The values of lattice parameter c, density and volume per atom in the table come from PBE+D3(BJ) calculations in VASP on 11 crystals with the rutile structure.

| crystal | c (Å) | density (g/cm³) | volume per atom (Å³) |
|---|---|---|---|
| MnO2 | 2.87 | 5.111 | 9.414 |
| TaS2 | 3.32 | 6.859 | 19.775 |
| SiS2 | 3.33 | 3.002 | 17.001 |
| GeO2 | 2.92 | 5.949 | 9.735 |
| AgF2 | 3.55 | 5.406 | 14.935 |
| WO2 | 2.70 | 10.694 | 11.171 |
| SiSe2 | 3.62 | 4.942 | 20.834 |
| AuO2 | 3.41 | 10.552 | 12.011 |
| SiO2 | 2.69 | 4.208 | 7.903 |
| SnO2 | 3.23 | 6.722 | 12.411 |
| ZnF2 | 3.18 | 4.768 | 12.002 |

The table places WO2 at the top in density, with 10.694 g/cm³, and SiS2 at the bottom, with 3.002 g/cm³. Sorting by the volume per atom leaves the density without any clear pattern.

The study obtains each density as mean atomic mass over volume per atom, taking the mass in u and the volume in Å³ and converting to g/cm³ with a factor of 1.6605. Despite a similar volume per atom, 12.011 Å³ for AuO2 and 12.002 Å³ for ZnF2, the two differ clearly in the density: 10.552 g/cm³ against 4.768 g/cm³. In SiO2 4.208 g/cm³, GeO2 5.949 g/cm³, SnO2 6.722 g/cm³, each step down the group raises the density. Averaged over the 3 crystals that contain silicon, the density comes to 4.051 g/cm³, against 7.008 g/cm³ for the rest.